**Crystals of three elements: formation energy and density**

Using the unnamed code with PBE, formation energy and density were computed for 12 crystals of three elements, and these values make up the table below.

\begin{tabular}{lrr}
\hline
crystal & formation energy (eV/atom) & density (g/cm³) \\
\hline
Hf2NbN3 (I4/mmm) & -1.444 & 11.8 \\
MnZn5O6 (Cm) & -1.396 & 5.3 \\
Ga2TeS2 (P1) & -0.527 & 4.1 \\
Cs6InAs3 (P2\_1/m) & -0.394 & 4.4 \\
Sn4TeSe3 (Pm-3m) & -0.369 & 6.0 \\
Rb2LiAu3 (P-3m1) & -0.341 & 6.3 \\
FeNi2B3 (C2/m) & -0.292 & 7.1 \\
GaInN2 (P-4m2) & -0.107 & 6.4 \\
Si2PbN4 (Cc) & -0.074 & 6.3 \\
CdAuPb8 (C222) & 0.016 & 10.5 \\
YZr2Ti (P3m1) & 0.131 & 5.6 \\
Si2Sn3Pb3 (P3m1) & 0.301 & 6.2 \\
\hline
\end{tabular}

Reading down the column, Hf2NbN3 has the highest density, 11.8 g/cm³, and Ga2TeS2 the lowest, 4.1 g/cm³. For this set, knowing formation energy tells us little about density.

Since PBE usually gives volumes slightly above the measured ones, its densities are slightly too low.